## Substitution energy and distance to the site's neighbours for silicon-doped crystals: calculated values

For 16 silicon-doped crystals, we calculated substitution energy and distance to the site's neighbours with PET-OMat-S as implemented in UPET, and the results are collected below.

```
crystal	crystal structure	defect	substitution energy (eV)	mean distance to neighbours (Å)
AlCl3	–	Si-doped, sheet, cell of 32 atoms	3.42	2.3560
AlIn2AsP2	P3m1	Si-doped, cell of 24 atoms	1.58	2.5112
AlAs	wurtzite	Si-doped, cell of 48 atoms	1.30	2.4209
In2BiSb	–	Si-doped, sheet, cell of 24 atoms	1.24	2.8645
AlGa2As2P	I-4m2	Si-doped, cell of 30 atoms	1.16	2.4101
In2SbAs	R3m	Si-doped, cell of 28 atoms	0.94	2.5981
Al2TeC	R3m	Si-doped, cell of 64 atoms	0.74	1.8297
In3SbP2	P3m1	Si-doped, cell of 24 atoms	0.71	2.5899
Al3Cu	C2/m	Si-doped, cell of 36 atoms	0.46	2.7862
TiTaAl6	P4/mmm	Si-doped, cell of 32 atoms	0.15	2.8143
Ge	diamond	Si-doped, cell of 32 atoms	0.07	2.4442
Nb2AlC	P6_3/mmc	Si-doped, cell of 32 atoms	-0.09	2.9777
CaPd2Ge2	I4/mmm	Si-doped, −1.5% biaxial strain in the (001) plane, cell of 25 atoms	-0.25	2.4358
GaN	zinc blende	Si-doped, cell of 32 atoms	-1.14	1.7991
In2Ge2O7	C2/m	Si-doped, cell of 33 atoms	-1.63	1.8340
Ge3N4	P31c	Si-doped, cell of 28 atoms	-2.34	1.7648
```

- For the distance to the site's neighbours, the extremes are Si-doped Nb2AlC (2.9777 Å) and Si-doped Ge3N4 (1.7648 Å).
- In this table, the substitution energy and the distance to the site's neighbours show no clear relation to each other.
- A mean distance to the site's neighbours of 2.1197 Å holds for the 4 crystals that contain germanium, while the rest average 2.4965 Å.